This entry records maximum atomic spin moment and density of states near the Fermi level of 10 point defects in crystals that contain iron. The values were calculated with LDA, using SIESTA 5.4.2. The structures used here came from an earlier relaxation with PBEsol.

\begin{tabular}{lrrrr}
\hline
crystal & crystal structure & defect & max. spin moment of an atom (μB) & DOS within 0.4 eV of the Fermi level (states/eV per atom) \\
\hline
FeNiPdPt & Pmmm & 12.5\% Co & 3.039 & 1.0 \\
FePd & NiAs type & Pd vacancy, cell of 35 atoms & 2.904 & 0.9 \\
FeCoNiPt & P2/m & 25\% Zn & 2.767 & 1.0 \\
AlFeCo2 & P4/mmm & 12.5\% Mo & 2.662 & 0.7 \\
FeCo3Ni3Pt & Pmm2 & 16.7\% Ir & 2.639 & 1.3 \\
Fe3Co & R-3m & 20\% Ni & 2.379 & 1.0 \\
FeCoNi & P3m1 & Pt-doped, cell of 27 atoms & 2.339 & 1.3 \\
YScFe4 & F-43m & Fe vacancy, cell of 23 atoms & 1.583 & 1.1 \\
HfFeGe & P-62m & Ge vacancy (next to 6 Fe and 3 Hf), cell of 26 atoms & 1.090 & 0.7 \\
FeNiB2 & I-4m2 & 10\% Cu & 0.967 & 0.6 \\
\hline
\end{tabular}

Across these crystals, the maximum atomic spin moment showed no clear dependence on the density of states near the Fermi level.